The table below lists the minimum direct gap, electron affinity and surface energy of 11 films that contain antimony. All values were calculated with r2SCAN in VASP.

| crystal | crystal structure | film | minimum direct gap (eV) | electron affinity (eV) | surface energy (J/m²) |
|---|---|---|---|---|---|
| Al4SbAs3(010) | Cm | 6.2 Å | 0.51 | 4.965 | 0.8 |
| AlGa2Sb3(100) | Imm2 | 6.5 Å | 0.72 | 4.649 | 0.6 |
| In3Sb2As(100) | I-4m2 | 6.8 Å | 0.81 | 4.376 | 0.5 |
| InBSb2(11-20) | P3m1 | 4.0 Å | 0.97 | 4.219 | 0.2 |
| B5SbAs4(11-20) | R3m | 6.9 Å | 0.97 | 4.679 | 1.4 |
| Al2GaInSb2P2(010) | Cm | 6.2 Å | 1.01 | 4.380 | 0.5 |
| GaIn2SbAs2(010) | Cm | 8.6 Å | 1.20 | 3.780 | 0.5 |
| Ga2SbP(11-20) | P3m1 | 8.1 Å | 1.58 | 3.858 | 0.4 |
| GaSb(10-10) | wurtzite | 3.8 Å | 1.84 | 3.683 | 0.4 |
| Sb2O3(001) | Pccn | 8.1 Å | 2.47 | 3.419 | 0.8 |
| RbSbF6(11-20) | R-3 | 11.6 Å | 6.16 | 4.026 | 0.1 |

Crystals with a larger minimum direct gap mostly have a smaller electron affinity, though this is a tendency and not a strict rule. The trend does not hold for RbSbF6(11-20) and GaIn2SbAs2(010). The minimum direct gap is 6.16 eV for RbSbF6(11-20) and 1.20 eV for GaIn2SbAs2(010), while the electron affinity is 4.026 eV and 3.780 eV respectively, so the electron affinity of RbSbF6(11-20) is larger.

The mean electron affinity is 4.665 eV for the 3 crystals that contain aluminium and 4.005 eV for all others. Of all the crystals listed, Al4SbAs3(010) has the largest electron affinity, at 4.965 eV. The smallest value belongs to Sb2O3(001), at 3.419 eV.